## Calculated electron mean free path at 300 K, c-axis Drude plasma energy and mean nearest-neighbour distance for crystals that contain carbon

Below are the electron mean free path at 300 K, c-axis Drude plasma energy and mean nearest-neighbour distance for 9 crystals that contain carbon, calculated with PBEsol as implemented in the unnamed code. The mean atomic mass given in the table is derived from the formula alone.

| crystal | electron mean free path at 300 K (nm) | mean atomic mass (u) | c-axis Drude plasma energy (eV) | mean nearest-neighbour distance (Å) |
|---|---|---|---|---|
| VMoC2 (P-3m1) | 2.41 | 43 | 5.0 | 2.12 |
| V2CN (P-6m2) | 5.93 | 32 | 7.2 | 1.96 |
| TaNbVC2 (R3m) | 8.23 | 70 | 5.2 | 2.13 |
| Ta2AlC (R3m) | 10.77 | 100 | 2.4 | 2.33 |
| Ta3VC2 (P3m1) | 13.69 | 103 | 2.7 | 2.13 |
| TiTa2C3 (P-3m1) | 5.80 | 74 | 6.8 | 2.19 |
| ZrNbCN (R3m) | 4.47 | 53 | 5.2 | 2.23 |
| Hf2CN (R3m) | 10.50 | 96 | 4.4 | 2.12 |
| NbW2CN2 (P3m1) | 6.27 | 83 | 3.8 | 2.17 |

- Crystals with a longer electron mean free path at 300 K tend to have a higher mean atomic mass as well, though the trend is not strict.
- One pair that goes against the trend is V2CN and ZrNbCN. The electron mean free path at 300 K is 5.93 nm for V2CN and 4.47 nm for ZrNbCN, while the mean atomic mass is 32 u and 53 u, so the mean atomic mass of V2CN is lower despite its longer electron mean free path at 300 K.
- Splitting the table, the 4 crystals that contain tantalum come to a mean electron mean free path at 300 K of 9.62 nm, and the others to 5.92 nm.

As with any calculation of this kind, it remains open whether all of these crystals can be made, and some of them exist only on paper.